Crystals of two elements: volumes per atom

Below are volumes per atom for 13 crystals of two elements, as obtained from calculations with PBE in VASP 6.6.1. The mean atomic mass is not a calculated result. It follows from the chemical formula. Known tendency of PBE: slightly large volumes, hence slightly low densities.

| crystal | volume per atom (Å³) | mean atomic mass (u) |
|---|---|---|
| ZnO (P4_2/mmc) | 12.5 | 41 |
| NiSi (NiAs type) | 12.9 | 43 |
| Mn3Fe2 (I4/mmm) | 11.1 | 55 |
| PdS2 (Pa-3) | 17.6 | 57 |
| PdSi (NiAs type) | 15.9 | 67 |
| LaSc2 (cubic Laves) | 30.6 | 76 |
| Ga3In (P6_3/mmc) | 21.3 | 81 |
| RuGe (CsCl type) | 14.0 | 87 |
| CuI (zinc blende) | 28.1 | 95 |
| LiAu (NiAs type) | 19.0 | 102 |
| In7Te10 (R32) | 39.2 | 122 |
| WSn2 (P6_222) | 19.9 | 140 |
| PbTe (P6_3/mmc) | 43.8 | 167 |

The largest volume per atom in the table belongs to PbTe (43.8 Å³), the smallest to Mn3Fe2 (11.1 Å³). A higher mean atomic mass mostly goes with a larger volume per atom in this table. Compared with LaSc2, LiAu has a higher mean atomic mass (102 u against 76 u) but a smaller volume per atom (19.0 Å³ against 30.6 Å³), contrary to the tendency. The comparison of RuGe with PdS2 runs against the tendency too: mean atomic mass is 87 u for RuGe and 57 u for PdS2, so RuGe has the higher mean atomic mass, but volume per atom is 14.0 Å³ for RuGe and 17.6 Å³ for PdS2, which makes it smaller for RuGe.